The densities in this table were calculated for 10 crystals that contain iridium with LDA. The calculations were run in SIESTA. The mean atomic mass is not a result of the calculations but follows directly from the formula.

```json
[
  {"crystal": "AlIr3Pb2I2 (Imm2)", "mean atomic mass (u)": 159.0, "density (g/cm³)": 11.4},
  {"crystal": "PtIrTe2S2 (Cm)", "mean atomic mass (u)": 117.8, "density (g/cm³)": 9.9},
  {"crystal": "PtIr3Si3Ge (Pm)", "mean atomic mass (u)": 116.1, "density (g/cm³)": 13.3},
  {"crystal": "Co2IrSn3 (Cmmm)", "mean atomic mass (u)": 111.0, "density (g/cm³)": 10.7},
  {"crystal": "IrRuSe4 (P2_1/c)", "mean atomic mass (u)": 101.5, "density (g/cm³)": 9.5},
  {"crystal": "IrRu3Se8 (R-3)", "mean atomic mass (u)": 93.9, "density (g/cm³)": 8.9},
  {"crystal": "Ni2PdIrGe4 (Pm)", "mean atomic mass (u)": 88.3, "density (g/cm³)": 10.3},
  {"crystal": "Al3Cu2Ir (Cmmm)", "mean atomic mass (u)": 66.7, "density (g/cm³)": 8.7},
  {"crystal": "Ti3IrSi4 (Pm)", "mean atomic mass (u)": 56.0, "density (g/cm³)": 6.7},
  {"crystal": "CoNiIrSi6 (Imm2)", "mean atomic mass (u)": 53.2, "density (g/cm³)": 6.6}
]
```

PtIr3Si3Ge shows the highest density in the table (13.3 g/cm³), while the lowest belongs to CoNiIrSi6 (6.6 g/cm³). Where the density is higher, the mean atomic mass is mostly higher as well.

Co2IrSn3 goes against this trend. Its density is higher than that of PtIrTe2S2, 10.7 g/cm³ against 9.9 g/cm³. Yet its mean atomic mass is lower, 111.0 u against 117.8 u. Density is the mean atomic mass divided by the volume per atom. For PtIrTe2S2 the volume per atom is 19.8 Å³, and for Co2IrSn3 it is 17.3 Å³. The extra room taken by each atom of PtIrTe2S2 makes it the less dense crystal even though its atoms are heavier.